The table lists the band gap, electron affinity and ionisation energy of 6 films that contain arsenic, as calculated with HSE06+D3(BJ) in VASP. All calculations were performed on structures previously relaxed with PBE.

| crystal | crystal structure | film | band gap (eV) | electron affinity (eV) | ionisation energy (eV) |
|---|---|---|---|---|---|
| AlAs(110) | – | 10 Å, As at the surface | 1.44 | 4.359 | 5.8 |
| Ga3SbAs2(010) | Imm2 | 6.3 Å | 0.60 | 4.333 | 4.9 |
| InAs(110) | zinc blende | 13.1 Å | 1.08 | 4.160 | 5.2 |
| In2SbAs(11-20) | R3m | 9.1 Å | 1.21 | 3.873 | 5.1 |
| GaInAs2(11-20) | P3m1 | 8.4 Å | 1.75 | 3.748 | 5.5 |
| GaIn2Sb2As(100) | Imm2 | 8.9 Å | 1.36 | 3.628 | 5.0 |

Crystals with a higher ionisation energy tend to have a larger band gap as well. One exception is given by InAs(110), whose ionisation energy (5.2 eV) is higher than that of GaIn2Sb2As(100) (5.0 eV) while its band gap (1.08 eV) is smaller than that of GaIn2Sb2As(100) (1.36 eV).